Below are 15 crystals of space group P3m1. For each, the table gives volume per atom and elastic constant C44, calculated with PET-MAD-S 1.6 in UPET.

| crystal | volume per atom (Å³) | C44 (GPa) |
|---|---|---|
| TaNb2VN4 | 10.3 | 212.1 |
| Nb2VCN2 | 10.4 | 164.3 |
| ZrV5CN5 | 9.1 | 148.6 |
| ZnSiN2 | 10.4 | 83.6 |
| PdPtPbSb | 21.5 | 33.7 |
| SiGe2Pb | 26.4 | 24.8 |
| AlGa4InSb6 | 30.0 | 22.0 |
| TiTaAl2 | 16.8 | 21.2 |
| Mg3Zn3SeS5 | 21.6 | 20.7 |
| MgZnSeS | 22.8 | 20.0 |
| Mg2Zn3BeTe6 | 29.2 | 16.4 |
| Zn2Hg4Te3S3 | 28.2 | 14.3 |
| GaInBi2 | 35.3 | 14.3 |
| Hg4Se3S | 28.9 | 12.6 |
| MgBeCd2Te4 | 31.6 | 11.8 |

Of all the crystals here, GaInBi2 has the largest volume per atom. Its value is 35.3 Å³. The smallest volume per atom is that of ZrV5CN5, 9.1 Å³. There is a tendency here. Crystals with a larger volume per atom mostly show a lower elastic constant C44. AlGa4InSb6 goes against this. Its volume per atom is larger than that of MgZnSeS, 30.0 Å³ against 22.8 Å³. Yet its elastic constant C44 is higher: 22.0 GPa against 20.0 GPa. Compare TaNb2VN4 with ZnSiN2. Their volume per atom values, 10.3 Å³ and 10.4 Å³, nearly match. Their elastic constant C44 values, 212.1 GPa and 83.6 GPa, clearly do not.